The elastic constant C12 and lattice parameter a of 7 crystals with the half-Heusler structure that contain phosphorus were computed at the PET-OMAD-S level with UPET 0.3.1. The table below gives the results.

```
crystal  C12 (GPa)  a (Å)
LiCdP         37.8  6.038
LiZnP         37.0  5.671
LiMgP         24.8  5.969
NaSrP         16.1  6.988
LiHgP         43.6  6.058
MgAgP         82.1  6.044
YPtP          91.6  6.228
```

Across the entries, the elastic constant C12 and the lattice parameter a varied without a clear pattern between them. The largest lattice parameter a in the table belonged to NaSrP (6.988 Å), the smallest to LiZnP (5.671 Å). For the 4 entries that contain lithium, the mean lattice parameter a came to 5.934 Å. For the others it came to 6.420 Å.